The density and mean nearest-neighbour distance of 11 crystals that contain lithium were determined by PET-OMat-S calculations in UPET 0.3.1 and are presented below.

| crystal | density (g/cm³) | mean nearest-neighbour distance (Å) |
|---|---|---|
| LiMnPO4 (Pnma) | 3.3 | 1.722 |
| LiPt (CsCl type) | 13.1 | 2.556 |
| Li2PdP2O7 (Imma) | 3.1 | 1.655 |
| LiLaGa6 (P4/mmm) | 5.9 | 2.909 |
| LiCoPO4 (R-3) | 3.3 | 1.665 |
| LiYSe2 (R-3m) | 4.5 | 2.849 |
| Li2TaVO6 (P4/m) | 5.3 | 1.996 |
| LiAg2BN2 (I4/mmm) | 5.1 | 1.944 |
| NaLiB2O4 (I-4) | 3.0 | 1.655 |
| LiCu (R-3m) | 4.7 | 2.606 |
| Li7Pb2 (Cmmm) | 4.6 | 2.787 |

In general, the mean nearest-neighbour distance is larger where the density is higher, although the relation is not strict. This tendency is not without exceptions. Although Li2TaVO6 has the higher density (5.3 g/cm³ against 4.5 g/cm³ for LiYSe2), its mean nearest-neighbour distance of 1.996 Å is smaller than that of LiYSe2, 2.849 Å.